Calculated volume per atom and density of crystals with the fcc structure

The table below lists the volume per atom and density of 10 crystals with the fcc structure, as calculated with RPBE in VASP.

```
crystal  volume per atom (Å³)  density (g/cm³)
Li                      20.90             0.55
Ag                      18.62             9.62
Ce                      28.41             8.19
Sn                      28.90             6.82
Pb                      33.15            10.38
Ru                      14.05            11.95
Sb                      27.96             7.23
Ge                      20.07             6.01
Si                      14.61             3.19
La                      39.26             5.88
```

Ru is found to have the highest density in the table (11.95 g/cm³), while Li has the lowest (0.55 g/cm³). Within this table, the volume per atom gives no clear indication of the density. The density is obtained as the mean atomic mass divided by the volume per atom. With the mass in u and the volume in Å³, the quotient is multiplied by 1.6605 to give g/cm³.

Slightly too large volumes, and therefore slightly too low densities, are usual for RPBE.